**Crystals that contain nickel: volume per atom and density**

For 9 crystals that contain nickel, we worked out the volume per atom and density. The method was PBE, and the program was VASP. The table shows the values. The mean atomic mass is not a calculated result. It follows from the formula.

```
crystal        structure  volume per atom (Å³)  density (g/cm³)  mean atomic mass (u)
BaNi2GePb           I4mm                 23.03              7.7                106.91
Y3Al3Ni2Pd           P-6                 18.88              5.6                 63.50
SrGaNi2Si           I4mm                 17.85              5.6                 60.56
Co2Ni2Si7Sn         Fmm2                 13.98              5.5                 45.88
Ti3CoNi2Si2Ge         Pm                 13.41              6.2                 49.86
ZnGaNi2             Pmm2                 12.27              8.5                 63.12
Fe3Ni5              Pmm2                 11.21              8.5                 57.62
Fe3Co3Ni4           P4mm                 11.15              8.6                 57.91
CoNiB2            P4/mmm                  7.84              7.4                 34.81
```

In most cases, a larger volume per atom goes with a higher mean atomic mass. There may be exceptions. The trend does not hold for Co2Ni2Si7Sn and Fe3Co3Ni4. Co2Ni2Si7Sn has a volume per atom of 13.98 Å³ and Fe3Co3Ni4 one of 11.15 Å³. Still, the mean atomic mass of Co2Ni2Si7Sn is lower: 45.88 u against 57.91 u. 4 crystals in the table contain cobalt. Their mean volume per atom is 11.60 Å³. The other crystals have a mean volume per atom of 16.65 Å³. The largest volume per atom belongs to BaNi2GePb, with 23.03 Å³. The smallest volume per atom belongs to CoNiB2, with 7.84 Å³. Densities from PBE are usually slightly too low. This is because its volumes are slightly larger than measured.